# Computed ionisation energy, band gap and electron affinity of single layers that contain bromine

Here we have 10 single layers that contain bromine, and the table gives their ionisation energy, band gap and electron affinity as we calculate them with PBEsol in VASP 6.6.1. We don't relax the structures in these runs. That step uses PBE, a different method, and happens first.

| crystal | ionisation energy (eV) | band gap (eV) | electron affinity (eV) |
|---|---|---|---|
| LiGaBr4 | 7.02 | 2.1 | 4.9 |
| ZrBrN | 6.49 | 1.7 | 4.7 |
| GeBrN | 6.48 | 1.4 | 5.1 |
| SnBrN | 6.35 | 1.3 | 5.0 |
| TiBrN | 6.31 | 0.5 | 5.8 |
| GaAgBr4 | 6.21 | 1.4 | 4.8 |
| HfBrN | 6.18 | 2.0 | 4.1 |
| CrSBr | 5.84 | 0.4 | 5.5 |
| GaAuBr4 | 5.53 | 0.7 | 4.8 |
| GaCuBr4 | 5.23 | 0.4 | 4.8 |

Ionisation energy and band gap tend to move together here: a higher ionisation energy usually comes with a larger band gap. One exception shows up with SnBrN and HfBrN: SnBrN has the higher ionisation energy (6.35 eV against 6.18 eV), and still its band gap is smaller, 1.3 eV against 2.0 eV. The ionisation energy doesn't separate SnBrN from TiBrN (6.35 eV against 6.31 eV), but the band gap does: 1.3 eV against 0.5 eV.